# Calculated volume per atom and density of crystals of space group R3

For 11 crystals of space group R3 I have computed the volume per atom and density with CHGNet 0.3.0, using the chgnet package. The results are collected in the table below. The mean atomic mass in the table is not a result of the calculations. It follows directly from the chemical formula.

```
crystal,volume per atom (Å³),mean atomic mass (u),density (g/cm³)
KNiP3O9,15.2,23.91,2.62
Li2NbSbO6,10.9,32.45,4.94
Na2TiWO6,11.7,37.37,5.29
Co3NiSi4,11.0,43.48,6.56
ScFe2BiO6,12.1,46.16,6.31
LaY3O6,15.6,50.16,5.33
Ga2InBiO6,12.4,55.92,7.52
TaNbAg2O6,12.7,58.56,7.63
ScGaBi2O6,13.2,62.86,7.91
GaCo4Ge3,12.5,65.42,8.72
Mg2CdHg3O6,16.0,71.57,7.42
```

By and large, density and mean atomic mass move in the same direction in this table. A counterexample: Co3NiSi4 (density 6.56 g/cm³, mean atomic mass 43.48 u) and LaY3O6 (density 5.33 g/cm³, mean atomic mass 50.16 u). The density of Co3NiSi4 is higher, yet its mean atomic mass is lower. Comparing LaY3O6 with Co3NiSi4, the heavier atoms of LaY3O6 are outweighed by the larger space they fill. With a volume per atom of 15.6 Å³ against 11.0 Å³, LaY3O6 ends up as the less dense crystal. Likewise, TaNbAg2O6 has a higher density than Mg2CdHg3O6, at 7.63 g/cm³ against 7.42 g/cm³, while its mean atomic mass of 58.56 u is nonetheless lower than the value of 71.57 u for Mg2CdHg3O6. Averaged over the 3 crystals that contain gallium, the density is 8.05 g/cm³. For the remaining crystals the mean is 5.76 g/cm³. The density ranges from 2.62 g/cm³ for KNiP3O9 to 8.72 g/cm³ for GaCo4Ge3.